We calculate the distance to the site's neighbours and change in volume per atom of 8 point defects in crystals that contain selenium with PET-OMat-S+D3(BJ), using UPET 0.3.1, and collect the results in the table below.

\begin{tabular}{lrrrr}
\hline
crystal & crystal structure & defect & mean distance to neighbours (Å) & change in volume (\%) \\
\hline
ZrHf2Se2S4 & C2/m & 25\% As & 2.6728 & -0.77 \\
W4Te2SeS5 & Cm & 12.5\% Ta & 2.4742 & 0.14 \\
MoSe2 & P6\_3/mmc & W-doped, −3\% biaxial strain in the (0001) plane, cell of 24 atoms & 2.5137 & 0.16 \\
W2TeSe2S & P3m1 & 8.33\% Br & 2.6471 & 0.58 \\
ZnCd3Te2Se2 & P3m1 & Al-doped, cell of 32 atoms & 2.5049 & 0.82 \\
ZnCd2SeS2 & Imm2 & Br-doped, cell of 30 atoms & 2.7961 & 1.30 \\
HfSnSe2S2 & P3m1 & Bi-doped, cell of 24 atoms & 2.7708 & 1.50 \\
HfSeS & P3m1 & Te-doped, cell of 36 atoms & 2.8622 & 2.11 \\
\hline
\end{tabular}

The largest distance to the site's neighbours belongs to Te-doped HfSeS, with 2.8622 Å. At the other end, the distance to the site's neighbours of W4Te2SeS5 with 12.5% Ta is smallest, with 2.4742 Å. A larger change in volume per atom largely goes together with a larger distance to the site's neighbours, though not for every pair of crystals.

The tendency does not hold for Al-doped ZnCd3Te2Se2 and ZrHf2Se2S4 with 25% As. With a change in volume per atom of 0.82 %, Al-doped ZnCd3Te2Se2 exceeds ZrHf2Se2S4 with 25% As (−0.77 %) in this respect, but its distance to the site's neighbours of 2.5049 Å is smaller than that of ZrHf2Se2S4 with 25% As, which is 2.6728 Å. Separating the 3 crystals that contain hafnium from the rest gives mean values of distance to the site's neighbours of 2.7686 Å and 2.5872 Å, respectively.